Calculated volume per atom and density of states near the Fermi level for crystals of four elements

The table lists volume per atom and density of states near the Fermi level for 6 crystals of four elements. I calculated every value with AM05, running SIESTA 5.4.2.

\begin{tabular}{lrr}
\hline
crystal & volume per atom (Å³) & DOS within 0.2 eV of the Fermi level (states/eV per atom) \\
\hline
AlAgPtRu (F-43m) & 14.6 & 0.9 \\
CaCoNiSb2 (I-4m2) & 19.8 & 0.9 \\
TaNb2CN2 (Cm) & 10.8 & 0.4 \\
GaAgPtRu (F-43m) & 14.7 & 0.9 \\
TiTaVN3 (Imm2) & 9.5 & 0.6 \\
TaNb2CO2 (Cm) & 11.0 & 0.5 \\
\hline
\end{tabular}

Taking the 3 crystals that contain tantalum, the mean density of states near the Fermi level is 0.5 states/eV per atom, against 0.9 states/eV per atom for the rest. There is a tendency for a higher density of states near the Fermi level to come with a larger volume per atom. Against this, TiTaVN3 has a higher density of states near the Fermi level than TaNb2CN2 (0.6 states/eV per atom against 0.4 states/eV per atom), while its volume per atom is smaller: 9.5 Å³ against 10.8 Å³.